Table of formation energy and maximum zone-centre phonon frequency without LO shift for crystals that contain gallium

The table below lists the formation energy and maximum zone-centre phonon frequency without LO shift of 11 crystals that contain gallium, as calculated with PET-OMat-S in UPET.

```json
[
  {"crystal": "NaLiGa2Se4", "structure": "C222_1", "formation energy (eV/atom)": -0.847, "max. phonon at Γ, no LO shift (cm⁻¹)": 305.42},
  {"crystal": "ScAlGa2N4", "structure": "R3m", "formation energy (eV/atom)": -0.784, "max. phonon at Γ, no LO shift (cm⁻¹)": 686.60},
  {"crystal": "YGa2N3", "structure": "P3m1", "formation energy (eV/atom)": -0.690, "max. phonon at Γ, no LO shift (cm⁻¹)": 669.76},
  {"crystal": "AlGa2SbN2", "structure": "P3m1", "formation energy (eV/atom)": -0.410, "max. phonon at Γ, no LO shift (cm⁻¹)": 628.91},
  {"crystal": "Ga2In6Te7S", "structure": "Amm2", "formation energy (eV/atom)": -0.320, "max. phonon at Γ, no LO shift (cm⁻¹)": 277.36},
  {"crystal": "YGaIn3N5", "structure": "R3m", "formation energy (eV/atom)": -0.316, "max. phonon at Γ, no LO shift (cm⁻¹)": 632.80},
  {"crystal": "Ga3In2As5", "structure": "R3m", "formation energy (eV/atom)": -0.267, "max. phonon at Γ, no LO shift (cm⁻¹)": 248.62},
  {"crystal": "AlGaIn4N6", "structure": "P3m1", "formation energy (eV/atom)": -0.222, "max. phonon at Γ, no LO shift (cm⁻¹)": 727.38},
  {"crystal": "GaFe3N", "structure": "Pm-3m", "formation energy (eV/atom)": -0.188, "max. phonon at Γ, no LO shift (cm⁻¹)": 582.38},
  {"crystal": "Ga4InN5", "structure": "Immm", "formation energy (eV/atom)": 0.061, "max. phonon at Γ, no LO shift (cm⁻¹)": 603.84},
  {"crystal": "GaB2SbN2", "structure": "P3m1", "formation energy (eV/atom)": 0.322, "max. phonon at Γ, no LO shift (cm⁻¹)": 935.69}
]
```

Within this table, the formation energy showed no consistent dependence on the maximum zone-centre phonon frequency without LO shift. Of the crystals in the table, GaB2SbN2 had the highest formation energy, at 0.322 eV/atom, and NaLiGa2Se4 the lowest, at -0.847 eV/atom.